Mean nearest-neighbour distance and surface energy of films with (0001) faces

Listed below are 14 films with (0001) faces together with their mean nearest-neighbour distance and surface energy. The values come from PET-OMat-S calculations performed in UPET.

```
crystal         crystal structure    film  mean nearest-neighbour distance (Å)  surface energy (J/m²)
Gd(0001)                      hcp   8.5 Å                               3.4994                  0.564
Li(0001)                      hcp  20.0 Å                               3.0042                  0.454
In(0001)                      hcp   7.9 Å                               3.3102                  0.211
Sc(0001)                      hcp   5.1 Å                               3.0318                  1.048
Fe4CoNi2(0001)               R-3m  11.5 Å                               2.3746                  2.181
Al3Pt2(0001)                P-3m1  10.5 Å                               2.5557                  1.357
Ni(0001)                      hcp   8.2 Å                               2.4597                  1.956
Mg3Au(0001)                 P-3c1   4.3 Å                               2.7485                  0.736
Mg3Cd(0001)              P6_3/mmc   5.1 Å                               3.1479                  0.543
SiO2(0001)                 P3_221   9.2 Å                               1.5985                  2.239
Co(0001)                 P6_3/mmc  10.1 Å                               2.4438                  2.074
Lu(0001)                      hcp  10.9 Å                               3.3398                  0.865
CrW4(0001)                   R-3m   9.0 Å                               2.5790                  3.712
TaSi2(0001)                P6_222   6.5 Å                               2.5727                  1.971
```

The highest surface energy in the table belongs to CrW4(0001) (3.712 J/m²), and the lowest to In(0001) (0.211 J/m²). A larger mean nearest-neighbour distance usually goes with a lower surface energy in this table. A case that does not fit is the comparison of Lu(0001) (mean nearest-neighbour distance 3.3398 Å, surface energy 0.865 J/m²) with Li(0001) (mean nearest-neighbour distance 3.0042 Å, surface energy 0.454 J/m²), where the larger mean nearest-neighbour distance is accompanied by a higher surface energy. Likewise, CrW4(0001) has a larger mean nearest-neighbour distance than Ni(0001) (2.5790 Å and 2.4597 Å, respectively), but a higher surface energy (3.712 J/m² and 1.956 J/m²). CrW4(0001) and TaSi2(0001) have nearly the same mean nearest-neighbour distance (2.5790 Å and 2.5727 Å) but clearly different surface energies (3.712 J/m² and 1.971 J/m²).